Work function and surface energy of films with (100) faces

For 7 films with (100) faces, work function and surface energy were calculated with AM05 using SIESTA 5.4.2. The results are given below.

| crystal | crystal structure | film | work function (eV) | surface energy (J/m²) |
|---|---|---|---|---|
| La2Bi(100) | I4/mmm | 6.9 Å | 2.1 | 0.9 |
| InNi2Sb(100) | Pmn2_1 | 7.6 Å | 4.3 | 1.3 |
| ZnAl4Cu(100) | I422 | 9.3 Å | 4.0 | 1.4 |
| HfPtSi2(100) | Pmn2_1 | 6.2 Å | 4.3 | 1.4 |
| LaNi2Ge2(100) | I4/mmm | 8.3 Å | 3.6 | 1.5 |
| WO2(100) | rutile | 15.0 Å | 5.8 | 1.6 |
| Y2AlNi2(100) | Immm | 6.2 Å | 3.0 | 1.7 |

Of all entries, Y2AlNi2(100) has the highest surface energy, 1.7 J/m², and La2Bi(100) the lowest, 0.9 J/m². The values of surface energy and work function in the table are not related in a clear way.